## Values of densities calculated for crystals that contain phosphorus

The densities reported here for 10 crystals that contain phosphorus are calculated values. They were obtained with VASP, using PBEsol. Mean atomic masses were obtained from the chemical formulas rather than from the calculations.

| crystal | mean atomic mass (u) | density (g/cm³) |
|---|---|---|
| Al5InP6 (Cm) | 36.30 | 2.8 |
| TiP (P6_3/mmc) | 39.42 | 4.3 |
| V2AsP (Amm2) | 51.95 | 6.3 |
| Ga2AsP (F-43m) | 61.34 | 4.8 |
| Zn6As3P (R-3m) | 64.80 | 5.6 |
| AlGaIn3As2P3 (Pm) | 68.39 | 4.7 |
| Ga4Sb3P (P-4m2) | 84.39 | 5.3 |
| CdGeSbP (R3m) | 84.44 | 5.2 |
| Hg2GeSnAsP3 (P1) | 95.05 | 6.5 |
| Au2P3TeI2 (Pm) | 108.53 | 7.2 |

- In general, a higher mean atomic mass is accompanied by a higher density.
- An exception to this trend is AlGaIn3As2P3: its mean atomic mass is higher than that of V2AsP (68.39 u vs 51.95 u), yet its density is lower (4.7 g/cm³ vs 6.3 g/cm³).
- Since density is the mean atomic mass divided by the volume per atom, the lower density of AlGaIn3As2P3 relative to V2AsP results from the larger volume taken up by its atoms (24.3 Å³ against 13.8 Å³), despite their greater mass.
- The highest density in the table is found for Au2P3TeI2, at 7.2 g/cm³, and the lowest for Al5InP6, at 2.8 g/cm³.

Calculations of this kind do not show whether all of these crystals can be made, and some of them exist only on paper.